# Computed lattice parameter a, band gap and density for a set of crystals of space group P31m

For 10 crystals of space group P31m, the table gives the lattice parameter a, band gap and density as calculated with r2SCAN+D3(BJ). The calculations were run in VASP 6.6.1. The mean atomic mass is taken from the formula of each crystal and does not come from the calculations.

```
crystal,a (Å),band gap (eV),density (g/cm³),mean atomic mass (u)
Mg5ZnO6,5.65,3.7,3.36,23.57
Mg3ICl5,6.40,5.5,2.81,41.90
Mg6TeSe5,7.36,3.3,3.44,55.69
Mg6Te5Se,7.77,3.1,3.76,71.90
Ga5InSe9,6.49,0.0,5.72,78.28
Mg3I5Cl,7.04,4.3,4.18,82.54
Sn3Se5S,6.58,1.0,5.61,87.01
GeSn2Pb3P6,6.80,0.8,5.27,93.12
Hf3Se5S,6.45,0.9,7.20,106.93
PtBi2,6.60,0.0,13.10,204.35
```

For these crystals, the lattice parameter a does not follow the mean atomic mass in any clear way. The two ends of the lattice parameter a column are Mg6Te5Se, whose value of 7.77 Å is the largest, and Mg5ZnO6, whose value of 5.65 Å is the smallest.